I used VASP with revTPSS to calculate the effective electron mass and band gap of 6 crystals that contain tin, and the table lists the results. I took the structures from an earlier relaxation with PBEsol. The mean atomic mass follows directly from the formula and does not depend on the calculations.

```
crystal              structure  electron mass (mₑ)  band gap (eV)  mean atomic mass (u)
BaSnO3        cubic perovskite                 0.2            1.0                 60.81
Sr4Ca4Ge3Sn                 Pm                 0.2            0.4                 70.62
Nb2Sn2Pb4O13              Imm2                 0.3            1.5                 69.52
SiSnC2                    P3m1                 0.3            1.1                 42.70
Sr2HfSnO6                 I4/m                 0.4            4.3                 56.84
Ba3Ti2SnO9                Pmm2                 1.4            2.4                 51.36
```

The band gap is largest for Sr2HfSnO6 and smallest for Sr4Ca4Ge3Sn, with values of 4.3 eV and 0.4 eV. As a tendency, the effective electron mass and the band gap rise together: the crystals whose effective electron mass is larger are mostly those whose band gap is larger. The tendency does not hold for Ba3Ti2SnO9 and Sr2HfSnO6. The effective electron mass is 1.4 mₑ for Ba3Ti2SnO9 and 0.4 mₑ for Sr2HfSnO6, so it is larger for Ba3Ti2SnO9, whereas the band gap of Ba3Ti2SnO9 (2.4 eV) is smaller than that of Sr2HfSnO6 (4.3 eV).